Results for crystals that contain gallium: density, effective electron mass and mean nearest-neighbour distance

For 13 crystals that contain gallium, the density, effective electron mass and mean nearest-neighbour distance were computed with VASP using PBEsol. The values are collected in the table below.

| crystal | density (g/cm³) | electron mass (mₑ) | mean nearest-neighbour distance (Å) |
|---|---|---|---|
| AlGa2In2As4P (Cm) | 4.982 | 0.04 | 2.4567 |
| AlGaInAs2P (Pm) | 4.599 | 0.06 | 2.4324 |
| Ga3InSbP3 (Cm) | 4.800 | 0.07 | 2.4032 |
| GaIn3N4 (R-3m) | 8.284 | 0.08 | 2.2580 |
| Al3Ga2InAs4P2 (P1) | 4.234 | 0.09 | 2.4179 |
| Ga4As3P (P3m1) | 5.040 | 0.09 | 2.4129 |
| Ga5InN6 (P3m1) | 6.306 | 0.12 | 1.9562 |
| Ga4N3F3 (Cm) | 5.670 | 0.17 | 1.9333 |
| Ga3InP4 (P3m1) | 4.351 | 0.18 | 2.3847 |
| GaAlN2 (C2) | 4.919 | 0.24 | 1.8953 |
| Zr2GaTlO6 (Amm2) | 6.436 | 0.43 | 2.0413 |
| AlGaSbN3 (Cc) | 5.478 | 0.60 | 1.9039 |
| ScAlGaInS6 (Cm) | 3.506 | 0.62 | 2.3701 |

- No crystal in the table exceeds AlGa2In2As4P in mean nearest-neighbour distance (2.4567 Å), and none falls below GaAlN2 (1.8953 Å).
- The table shows a general tendency for the effective electron mass to decrease with increasing mean nearest-neighbour distance, even if individual crystals depart from it.
- A comparison of ScAlGaInS6 with Ga4N3F3 runs the other way. With 2.3701 Å against 1.9333 Å, the mean nearest-neighbour distance of ScAlGaInS6 is larger, while its effective electron mass, 0.62 mₑ against 0.17 mₑ, is larger.
- The crystals Ga3InP4 and ScAlGaInS6 have nearly the same mean nearest-neighbour distance (2.3847 Å and 2.3701 Å), yet they differ clearly in effective electron mass, with 0.18 mₑ and 0.62 mₑ.